Below we give the band gap and effective hole mass for 12 crystals that contain lead, as calculated with LDA in FLEUR MaX-R8.1. The geometries stem from an earlier relaxation at the PBE level. The mean atomic mass does not come from the calculations but follows directly from the formula.

```
crystal,structure,band gap (eV),hole mass (mₑ),mean atomic mass (u)
Sr2TiPbO6,Fm-3m,1.595,1.20,53
MgPb2Te2Se,P-3m1,0.400,0.17,129
CdSnPb4Te6,P-3m1,0.495,0.18,152
HgPbS2,P3m1,0.436,0.69,118
CdPb2Cl6,I4/mmm,1.756,1.88,82
Cd2PbF6,I4/mmm,2.373,3.79,61
CsPbBrCl2,P4/mmm,1.706,0.19,98
Mg2PbSe2S,P-3m1,0.978,0.33,74
Ca2TiPbO6,Fm-3m,1.876,1.16,43
CdPbTeSe,P3m1,0.659,0.40,132
RbPbI2Br,P4/mmm,1.370,0.15,125
PbTiO3,cubic perovskite,1.594,0.43,61
```

A higher mean atomic mass mostly goes with a smaller effective hole mass in this set. Compared with Mg2PbSe2S, HgPbS2 has a higher mean atomic mass (118 u against 74 u), yet a larger effective hole mass (0.69 mₑ against 0.33 mₑ), contrary to the trend. Another exception involves PbTiO3 and CdPb2Cl6. Here CdPb2Cl6 shows the higher mean atomic mass, 82 u against 61 u, and nevertheless a larger effective hole mass, 1.88 mₑ against 0.43 mₑ for PbTiO3. The 4 crystals that contain cadmium have a mean effective hole mass of 1.56 mₑ, and the remaining ones a mean effective hole mass of 0.54 mₑ.